# Band gap, effective electron mass and effective hole mass of crystals that contain indium from calculation

Calculations with MS2 in VASP 6.6.1 supplied the band gap, effective electron mass and effective hole mass shown here for 10 crystals that contain indium. Geometries come from an earlier relaxation with PBEsol.

```
crystal     structure  band gap (eV)  electron mass (mₑ)  hole mass (mₑ)
Sc2AlIn2N5         Cm           2.21                0.57            0.70
YInN2        I4_1/amd           1.40                0.18            0.62
Y2Sc2InN5          P1           1.04                0.36            0.59
AlGa4InN6        P3m1           1.10                0.16            0.59
Sc2GaIn2N5         Cm           1.84                0.19            0.47
LiIn2CuSe4        I-4           0.75                0.12            0.33
AlGaIn2N4        P3m1           0.50                0.09            0.28
AlInSbP          P3m1           0.48                0.11            0.23
AlGaInAs3        Imm2           0.93                0.07            0.15
AlIn2SbAs2       P3m1           0.30                0.03            0.08
```

As a rule, though not always, the entries with a larger effective electron mass also show a larger effective hole mass. Y2Sc2InN5 and YInN2 run against this tendency: Y2Sc2InN5 has the larger effective electron mass of the two (0.36 mₑ against 0.18 mₑ), yet its effective hole mass is smaller (0.59 mₑ against 0.62 mₑ). Mean effective electron mass: 0.37 mₑ for the 3 crystals that contain scandium, 0.11 mₑ for the others.